### Point defects in crystals that contain cerium: change in volume per atom and distance to the site's neighbours

The table below lists the change in volume per atom and distance to the site's neighbours of 13 point defects in crystals that contain cerium, calculated with MACE-MPA-0 in MACE.

| crystal | crystal structure | defect | change in volume (%) | mean distance to neighbours (Å) |
|---|---|---|---|---|
| CeAuSn | P6_3mc | 25% La | 1.4 | 3.48 |
| CeCu2Ge2 | I4/mmm | 10% Bi | 3.0 | 2.73 |
| CeB6 | Pm-3m | La-doped, cell of 28 atoms | 1.2 | 3.04 |
| CeZr3O8 | Amm2 | Sc-doped, cell of 24 atoms | 0.0 | 2.30 |
| CeAl2 | cubic Laves | 6.25% Pb | 2.7 | 2.95 |
| CeP | rock salt | O-doped, cell of 32 atoms | -2.4 | 2.76 |
| LaCeTa2S2 | P4mm | Sc-doped, cell of 24 atoms | -2.4 | 2.72 |
| LaCeFe2Si2 | P4mm | Sr-doped, cell of 24 atoms | 1.2 | 3.23 |
| CeOs4P12 | Im-3 | As-doped, cell of 34 atoms | 0.8 | 2.42 |
| CaCeZr2O7 | Imma | Sb-doped, cell of 44 atoms | 0.1 | 2.00 |
| CeZrNi4 | F-43m | V-doped, cell of 24 atoms | -1.1 | 2.93 |
| CeAs | rock salt | 25% Zr | -7.1 | 2.91 |
| CeO2 | fluorite | P-doped, cell of 24 atoms | 4.8 | 2.55 |

The smallest distance to the site's neighbours belongs to Sb-doped CaCeZr2O7, at 2.00 Å. The largest belongs to CeAuSn with 25% La, at 3.48 Å. Knowing the distance to the site's neighbours of one of these crystals doesn't tell you much about its change in volume per atom.